**Overview of density, formation energy and mean nearest-neighbour distance in crystals of two elements**

For this table we calculated the density, formation energy and mean nearest-neighbour distance of 8 crystals of two elements, using MACE-MPA-0+D3(BJ) as implemented in MACE. No calculation was needed for the mean atomic mass, because it is set by the formula of each crystal.

```
crystal        mean atomic mass (u)  density (g/cm³)  formation energy (eV/atom)  mean nearest-neighbour distance (Å)
Si3N4 (Fd-3m)                  20.0             3.98                      −1.196                               1.8102
TiO2 (P6_422)                  26.6             2.21                      −3.083                               1.8191
PtO2 (P6_3mc)                  75.7            10.32                      −0.592                               2.0473
SnO2 (Pbcn)                    50.2             6.90                      −1.926                               2.0505
HfO2 (Pca2_1)                  70.2            10.53                      −3.788                               2.0677
In2O3 (Ia-3)                   55.5             6.87                      −1.820                               2.1559
In2O3 (Pbcn)                   55.5             7.33                      −1.788                               2.1569
HfS2 (Pca2_1)                  80.9             7.05                      −1.580                               2.4823
```

As a rule of thumb for this set, the higher the density, the higher the mean atomic mass, with some exceptions. One exception is HfO2. Its density is higher than that of HfS2 (10.53 g/cm³ against 7.05 g/cm³), yet its mean atomic mass is lower (70.2 u against 80.9 u). The density of HfS2 is lower than that of HfO2 even though its atoms are heavier. The reason is the volume per atom, which is 19.06 Å³ for HfS2 and 11.06 Å³ for HfO2. Of all entries, TiO2 has the lowest density and HfO2 the highest, at 2.21 g/cm³ and 10.53 g/cm³ respectively.